Calculated maximum zone-centre phonon frequency without LO shift and band gap for crystals that contain hydrogen

In this exercise we look at 10 crystals that contain hydrogen. Their maximum zone-centre phonon frequency without LO shift and band gap were calculated with PBE+D3, using CP2K, and are listed in the table. Mean atomic masses come straight from the formula, not from the calculations.

```
crystal  structure  mean atomic mass (u)  max. phonon at Γ, no LO shift (cm⁻¹)  band gap (eV)
K4HI3       P4/mmm                 67.26                                 471.5          3.435
AsTe3H         R-3                 91.75                                 664.2          0.000
CsRbH2        R-3m                 55.10                                 710.8          2.498
AsHSe3         R-3                 62.57                                 798.4          0.000
AsHS3          R-3                 34.42                                 929.4          0.000
CaGaSiH       P3m1                 34.72                                1156.7          0.179
CaGaGeH       P3m1                 45.86                                1204.8          0.438
CaGaSnH       P3m1                 57.38                                1268.7          0.190
Cu4HN        P-43m                 44.87                                1344.7          0.000
LiAgH2        R-3m                 29.21                                1673.4          0.772
```

Looking at the maximum zone-centre phonon frequency without LO shift column, the highest value belongs to LiAgH2 (1673.4 cm⁻¹) and the lowest to K4HI3 (471.5 cm⁻¹). A higher maximum zone-centre phonon frequency without LO shift mostly goes with a lower mean atomic mass in this table.

Compare CaGaSnH with AsHS3. The maximum zone-centre phonon frequency without LO shift of CaGaSnH is higher (1268.7 cm⁻¹ against 929.4 cm⁻¹), while its mean atomic mass is higher (57.38 u against 34.42 u). Averaged over the 3 crystals that contain arsenic, the maximum zone-centre phonon frequency without LO shift is 797.3 cm⁻¹, compared with 1118.7 cm⁻¹ for the rest. For CaGaSiH 1156.7 cm⁻¹, CaGaGeH 1204.8 cm⁻¹, CaGaSnH 1268.7 cm⁻¹, where a single element moves down its group, the maximum zone-centre phonon frequency without LO shift rises every time.

As a rule, PBE+D3 tends to give smaller band gaps than those found by measurement.